Density and minimum direct gap of 6 crystals of space group P-3m1, from PBEsol calculations in Quantum ESPRESSO.

| crystal | density (g/cm³) | minimum direct gap (eV) |
|---|---|---|
| Nb2SnO6 | 6.559 | 1.257 |
| KTlBr2 | 4.768 | 3.059 |
| Li2CuBr3 | 4.549 | 2.038 |
| ScAl3O6 | 3.785 | 4.208 |
| Cs2ScCuCl6 | 3.646 | 1.757 |
| Li2TiN2 | 3.443 | 1.512 |

Density ranges from 3.443 g/cm³ for Li2TiN2 to 6.559 g/cm³ for Nb2SnO6. No clear link between density and minimum direct gap appears here.